The following table gives 10 crystals that contain iron together with their net spin moment per atom and density of states near the Fermi level, as obtained from BEEF-vdW calculations run in VASP 6.6.1. Before these calculations, the structures had been relaxed with another method, PBEsol. The mean atomic mass in the table is not a calculated result. It follows directly from the chemical formula.

```
crystal           net moment per atom (μB)  mean atomic mass (u)  DOS within 0.2 eV of the Fermi level (states/eV per atom)
FeRu7 (Fm-3m)                        0.201                    95                                                      1.068
FeCu7 (Fm-3m)                        0.300                    63                                                      0.848
Fe3Co2 (I4/mmm)                      2.265                    57                                                      0.682
CrFeCoGe (F-43m)                     0.750                    60                                                      0.698
Fe6SiPb (R-3m)                       1.445                    71                                                      0.815
InFe6Si (R-3m)                       1.441                    60                                                      0.803
Fe2O3 (R-3c)                         0.400                    32                                                      0.750
FeAu7 (Fm-3m)                        0.385                   179                                                      0.908
FeIr7 (Fm-3m)                        0.477                   175                                                      0.984
Fe6SiSn (R-3m)                       1.357                    60                                                      0.750
```

At one end of the range is FeRu7, whose density of states near the Fermi level is highest in the table at 1.068 states/eV per atom, and at the other end is Fe3Co2, whose density of states near the Fermi level is lowest, at 0.682 states/eV per atom. A higher density of states near the Fermi level and a higher mean atomic mass tend to go together in these crystals, even if not every crystal fits the pattern. Not every pair follows this pattern. Compare FeRu7 and FeAu7: FeRu7 has the higher density of states near the Fermi level, 1.068 states/eV per atom to 0.908 states/eV per atom, and still its mean atomic mass, 95 u, is lower than the 179 u of FeAu7.